We take 8 crystals that contain hafnium and compare their band gaps, calculated with vdW-DF-cx using VASP 6.6.1. We used structures already relaxed with r2SCAN and did not relax them again. The formula alone gives the mean atomic mass. It does not depend on the calculations.

```json
[
  {"crystal": "HfO2 (P2_1/c)", "mean atomic mass (u)": 70.2, "band gap (eV)": 4.0},
  {"crystal": "Hf4N3 (I4/mmm)", "mean atomic mass (u)": 108.0, "band gap (eV)": 0.0},
  {"crystal": "Hf3CN2 (I4/mmm)", "mean atomic mass (u)": 95.9, "band gap (eV)": 0.0},
  {"crystal": "HfAl (Cmcm)", "mean atomic mass (u)": 102.7, "band gap (eV)": 0.0},
  {"crystal": "HfO2 (Pnma)", "mean atomic mass (u)": 70.2, "band gap (eV)": 3.4},
  {"crystal": "ZrHfSn2S8 (C222)", "mean atomic mass (u)": 63.6, "band gap (eV)": 0.9},
  {"crystal": "HfWO4 (I4_1md)", "mean atomic mass (u)": 71.1, "band gap (eV)": 0.0},
  {"crystal": "HfSi5N8 (Pm)", "mean atomic mass (u)": 30.8, "band gap (eV)": 3.0}
]
```

Averaged over the 3 crystals that contain oxygen, the band gap is 2.5 eV, against 0.8 eV for the rest. On the whole, the crystals with a larger band gap are the ones with a lower mean atomic mass. Take HfO2 (P2_1/c) and HfSi5N8: the band gap is larger for HfO2 (P2_1/c) (4.0 eV against 3.0 eV), but the mean atomic mass is higher (70.2 u against 30.8 u).